I ran MACE-MPA-0 calculations in MACE 0.3.16 for 8 point defects in crystals that contain carbon, and the table gives their change in volume per atom and distance to the site's neighbours.

| crystal | crystal structure | defect | change in volume (%) | mean distance to neighbours (Å) |
|---|---|---|---|---|
| SnC | zinc blende | 12.5% B | -6.65 | 1.86 |
| TiNb2C3 | P-3m1 | 16.7% N | -0.85 | 2.24 |
| SiC | wurtzite | B-doped, +1.5% biaxial strain in the (0001) plane, cell of 36 atoms | 0.23 | 1.94 |
| Rb2PtC2 | P-3m1 | B-doped, cell of 30 atoms | 0.92 | 1.38 |
| Si4GeC3 | Amm2 | Sb-doped, cell of 32 atoms | 2.10 | 2.45 |
| NbSiC2 | R3m | As-doped, cell of 28 atoms | 2.74 | 2.37 |
| Ti2GaC | P6_3/mmc | 12.5% Si | 2.80 | 2.34 |
| CN | Pnnm | Se-doped, cell of 64 atoms | 2.83 | 1.82 |

The largest change in volume per atom in the table belongs to Se-doped CN (2.83 %), the smallest to SnC with 12.5% B (-6.65 %). The change in volume per atom does not follow the distance to the site's neighbours in any clear way here.